Computed density and lattice parameter a across crystals of space group Im-3m that contain oxygen

The values below are density and lattice parameter a of 6 crystals of space group Im-3m that contain oxygen, computed with PET-OMat-S as implemented in UPET 0.3.1.

| crystal | density (g/cm³) | a (Å) |
|---|---|---|
| La4Al3FeO12 | 6.58 | 7.6410 |
| La3YTi4O12 | 6.02 | 7.8860 |
| La3YAl4O12 | 6.16 | 7.5722 |
| MoTe3O12 | 5.01 | 7.6329 |
| La3YSc4O12 | 5.44 | 8.1237 |
| La4AlFe3O12 | 6.55 | 7.8154 |

Across the table, knowing the density of a crystal says little about its lattice parameter a.